This section reports the lattice parameter a, density and lattice parameter b of 6 crystals of space group P2/m that contain carbon. The values were calculated with Quantum ESPRESSO, using PBE.

```
crystal  a (Å)  density (g/cm³)  b (Å)
Si3C      5.84            2.637  3.408
Hf2CN     5.63           13.067  3.256
ZrTaC2    5.62           10.231  3.238
HfTaC2    5.58           13.470  3.221
TiTaC2    5.39            9.796  3.122
TaVC2     5.32           10.413  3.064
```

The smallest lattice parameter a was calculated for TaVC2, 5.32 Å, whereas Si3C reaches the largest lattice parameter a in the set, 5.84 Å. For all crystals listed, the sequence by lattice parameter b matches the sequence by lattice parameter a entry for entry. In TiTaC2 5.39 Å, ZrTaC2 5.62 Å, HfTaC2 5.58 Å, where one element is exchanged for successive members of the same group, the lattice parameter a follows no consistent direction.